For 8 films that contain magnesium we have calculated the electron affinity and band gap with optB88-vdW, using SIESTA, and the results are collected in the following table. The structures used here are not relaxed with the present method but had been relaxed earlier with PBEsol.

| crystal | crystal structure | film | electron affinity (eV) | band gap (eV) |
|---|---|---|---|---|
| ScAlMgO4(11-20) | R3m | 8.1 Å | 1.942 | 3.837 |
| MgZnPI(11-20) | P3m1 | 4.3 Å | 3.154 | 2.439 |
| MgCdTe2(110) | I-42d | 4.6 Å | 3.157 | 2.611 |
| MgSe(11-20) | wurtzite | 4.2 Å | 3.218 | 3.314 |
| Mg2SiSnN4(100) | I-4 | 4.7 Å | 3.577 | 0.876 |
| MgZn2P2(11-20) | – | 8 Å, Zn at the surface | 3.692 | 1.006 |
| MgZnHg3Te5(100) | Imm2 | 6.8 Å | 3.874 | 1.264 |
| MgZnCdP2(11-20) | – | 8 Å, Cd at the surface | 4.044 | 0.406 |

The largest electron affinity in the table belongs to MgZnCdP2(11-20) (4.044 eV), the smallest to ScAlMgO4(11-20) (1.942 eV). As a broad tendency, the crystals with the larger band gap are those with the smaller electron affinity, but the tendency admits exceptions. MgSe(11-20) is an exception: its band gap is larger than that of MgZnPI(11-20) (3.314 eV against 2.439 eV), yet its electron affinity is larger, 3.218 eV against 3.154 eV. Averaged over the 4 crystals that contain zinc, the electron affinity comes to 3.691 eV, compared with 2.974 eV for the rest.